Crystals of four elements, minimum optical phonon frequency, maximum zone-centre phonon frequency without LO shift and bulk modulus from calculation

Calculations with Stillinger-Weber in LAMMPS give the minimum optical phonon frequency, maximum zone-centre phonon frequency without LO shift and bulk modulus of the 10 crystals of four elements shown in the table.

| crystal | min. optical phonon at Γ (cm⁻¹) | max. phonon at Γ, no LO shift (cm⁻¹) | bulk modulus (GPa) |
|---|---|---|---|
| CdHg2SeS2 (Cmc2_1) | 60 | 354.28 | 61.5 |
| Zn2Hg3Te4Se (R3m) | 24 | 288.59 | 48.5 |
| Cd5HgTe5S (Cm) | 45 | 339.72 | 45.1 |
| ZnHg5SeS5 (P2) | 59 | 406.43 | 65.6 |
| Cd4HgTe4Se (Imm2) | 43 | 223.67 | 44.0 |
| Zn5CdTe5Se (P3m1) | 29 | 298.72 | 53.1 |
| ZnCd2HgS4 (P-4m2) | 64 | 438.82 | 68.9 |
| Cd3HgTe3S (Pm) | 53 | 324.59 | 46.7 |
| Cd3Hg2Te3S2 (Cm) | 42 | 343.51 | 49.6 |
| Zn2HgSeS2 (Cm) | 78 | 444.67 | 74.7 |

Cd4HgTe4Se has the lowest bulk modulus (44.0 GPa), and Zn2HgSeS2 the highest (74.7 GPa). Crystals with a higher bulk modulus generally have a higher maximum zone-centre phonon frequency without LO shift. Zn2Hg3Te4Se departs from this: its bulk modulus is higher than that of Cd5HgTe5S (48.5 GPa against 45.1 GPa), yet its maximum zone-centre phonon frequency without LO shift is lower (288.59 cm⁻¹ against 339.72 cm⁻¹). The 6 crystals that contain tellurium have a mean bulk modulus of 47.8 GPa, the others one of 67.7 GPa.